Table of distance to the site's neighbours, substitution energy and change in volume per atom for point defects in crystals that contain sulfur

Here we list distance to the site's neighbours, substitution energy and change in volume per atom for 8 point defects in crystals that contain sulfur. The calculations used PET-OMat-S and were run in UPET.

\begin{tabular}{lrrrrr}
\hline
crystal & crystal structure & defect & mean distance to neighbours (Å) & substitution energy (eV) & change in volume (\%) \\
\hline
TlS & I4/mcm & Ge-doped, cell of 32 atoms & 2.263 & -0.856 & 0.34 \\
Na3AsS4 & I-43m & Sn-doped, cell of 32 atoms & 2.420 & 0.111 & 2.03 \\
Ti5S8 & C2/m & N-doped, cell of 26 atoms & 2.064 & 0.661 & -2.59 \\
AlCuS2 & I-42d & Ni-doped, cell of 32 atoms & 2.264 & 0.716 & -0.53 \\
RuS2 & Pa-3 & Cl-doped, cell of 24 atoms & 2.463 & 0.999 & 0.90 \\
MgCdS2 & P3m1 & Te-doped, cell of 36 atoms & 2.764 & 1.088 & 2.12 \\
Mg3Se2S & Imm2 & Al-doped, cell of 30 atoms & 2.413 & 1.581 & -0.61 \\
Mg4TeS3 & Pm & Bi-doped, cell of 32 atoms & 2.849 & 2.391 & 0.28 \\
\hline
\end{tabular}

Bi-doped Mg4TeS3 has the highest substitution energy in the table, 2.391 eV. Ge-doped TlS has the lowest substitution energy, -0.856 eV. In most cases, the substitution energy is higher where the distance to the site's neighbours is larger. This is a tendency, not a rule. The trend does not hold for Sn-doped Na3AsS4 and Ni-doped AlCuS2. Distance to the site's neighbours: 2.420 Å for Sn-doped Na3AsS4, 2.264 Å for Ni-doped AlCuS2. Substitution energy: 0.111 eV for Sn-doped Na3AsS4, 0.716 eV for Ni-doped AlCuS2. So Sn-doped Na3AsS4 has the larger distance to the site's neighbours, but its substitution energy is lower. Cl-doped RuS2 and Al-doped Mg3Se2S are another exception. Cl-doped RuS2 has the larger distance to the site's neighbours (2.463 Å against 2.413 Å), but its substitution energy is lower: 0.999 eV against 1.581 eV. All defects carry no charge. Atoms are exchanged with the pure elements when computing the energies.